The table below gives the mean nearest-neighbour distance and surface energy of 17 films that contain selenium, all calculated with MACE-MPA-0 in MACE 0.3.16.

| crystal | crystal structure | film | mean nearest-neighbour distance (Å) | surface energy (J/m²) |
|---|---|---|---|---|
| CdSn2Te2Se(010) | P2_1/m | 8.8 Å | 2.84 | 0.110 |
| BeCd4Te3Se2(010) | Cm | 4.3 Å | 2.52 | 0.159 |
| SnPbTeSe(11-20) | R3m | 8.9 Å | 2.88 | 0.181 |
| ZnCdSe2(11-20) | P3m1 | 4.2 Å | 2.46 | 0.191 |
| Cu2GeSe3(100) | Imm2 | 4.0 Å | 2.37 | 0.229 |
| TlSe(101) | I4/mcm | 8.1 Å | 2.76 | 0.267 |
| Cd5TeSe2S2(100) | I-4m2 | 6.5 Å | 2.61 | 0.284 |
| ZnCd2SeS2(100) | Imm2 | 8.1 Å | 2.42 | 0.313 |
| NaCuSe(100) | P4/nmm | 6.0 Å | 2.58 | 0.351 |
| Pb2SeS(100) | Pmn2_1 | 6.4 Å | 2.76 | 0.376 |
| LuAgSe2(001) | P2_12_12_1 | 6.7 Å | 2.58 | 0.394 |
| Mg3SnPb2Se6(010) | C2/m | 6.2 Å | 2.76 | 0.403 |
| NaInSe2(11-20) | R-3m | 5.9 Å | 2.72 | 0.406 |
| Pb3Se2S(11-20) | P-3m1 | 6.5 Å | 2.93 | 0.430 |
| AlInAg2Se4(100) | I-4 | 15.0 Å | 2.48 | 0.514 |
| BaSe(110) | rock salt | 11.6 Å | 3.25 | 0.605 |
| FeSeS(100) | Pmn2_1 | 8.6 Å | 2.20 | 0.942 |

BaSe(110) has the largest mean nearest-neighbour distance in the table (3.25 Å). The smallest mean nearest-neighbour distance belongs to FeSeS(100) (2.20 Å). Across these crystals, the mean nearest-neighbour distance says little about the surface energy. BeCd4Te3Se2(010) and AlInAg2Se4(100) have nearly the same mean nearest-neighbour distance (2.52 Å and 2.48 Å) but clearly different surface energies (0.159 J/m² and 0.514 J/m²).